**Distance to the site's neighbours and change in volume per atom of point defects in crystals that contain gallium: calculated values**

Calculations with PET-MAD-S 1.6 in UPET were made for 11 point defects in crystals that contain gallium, and the distance to the site's neighbours and change in volume per atom obtained from them are listed below.

```
crystal     crystal structure                                                                defect  mean distance to neighbours (Å)  change in volume (%)
Zr2Ga                  I4/mcm                                            Si-doped, cell of 24 atoms                           2.8237                -0.561
Al5Ga3AsP7                R3m                                             B-doped, cell of 48 atoms                           2.0829                -1.976
Ga13Ge2                  R-3m                                            Cl-doped, cell of 30 atoms                           2.3854                 0.333
Ti5Ga4               P6_3/mcm                                            Ge-doped, cell of 36 atoms                           2.7082                 0.088
Ga2InAs3                   Cm  S-doped, +0.8% biaxial strain in the (10-10) plane, cell of 24 atoms                           2.5654                 0.285
Ga3SbAs2                 P3m1                                            Ge-doped, cell of 36 atoms                           2.4053                -1.487
Ga2SbAs                   R3m                                            Si-doped, cell of 32 atoms                           2.3932                -2.037
Sc3GaN4                  Pmmm                                                                 25% O                           2.2533                -0.154
GaBi              zinc blende                                                                25% Se                           2.6816                -1.758
GaTe                rock salt                                            Zn-doped, cell of 54 atoms                           2.8917                -0.293
Al2Ga               CdI2 type                                            Zn-doped, cell of 27 atoms                           2.8221                -0.451
```

Of all the crystals listed, Cl-doped Ga13Ge2 had the largest change in volume per atom and Si-doped Ga2SbAs the smallest. In this table, knowing the change in volume per atom of a crystal said little about its distance to the site's neighbours.